The defect formation energy, maximum shift of a host atom and gap between filled and empty levels in the following table were computed in VASP with PBEsol, for 9 xenon interstitials.

| crystal | crystal structure | defect | defect formation energy (eV) | max. shift of a host atom (Å) | gap between filled and empty levels (eV) |
|---|---|---|---|---|---|
| LiCl | Immm | Xe interstitial, −2% biaxial strain in the (110) plane, cell of 33 atoms | 5.7 | 2.2 | 4.909 |
| Na4Br3Cl | P4/mmm | Xe interstitial, +1% biaxial strain in the (001) plane, cell of 33 atoms | 2.5 | 2.1 | 3.620 |
| HfTi3O8 | C222 | Xe interstitial, cell of 37 atoms | 7.4 | 1.5 | 2.365 |
| NaYbS2 | R-3m | Xe interstitial, cell of 29 atoms | 5.4 | 2.2 | 1.873 |
| HfWO5 | C2/m | Xe interstitial, cell of 29 atoms | 2.9 | 0.4 | 1.462 |
| Si3Sn3N8 | Pm | Xe interstitial, cell of 29 atoms | 3.4 | 0.5 | 1.333 |
| Zn2BeCd3S6 | P3m1 | Xe interstitial, cell of 37 atoms | 4.4 | 2.2 | 1.002 |
| Zn2Cd2SeS3 | P3m1 | Xe interstitial, cell of 33 atoms | 5.0 | 1.6 | 0.071 |
| NaCuSe | P4/nmm | Xe interstitial, cell of 25 atoms | 5.0 | 2.4 | 0.000 |

Comparing the defect formation energy with the gap between filled and empty levels, there is no clear relation between them for this set of crystals. The smallest gap between filled and empty levels belongs to the Xe interstitial in NaCuSe, at 0.000 eV. The largest belongs to the Xe interstitial in LiCl, at 4.909 eV. For these energies, the defects are taken as neutral, and any atoms added or removed are exchanged with the pure elements.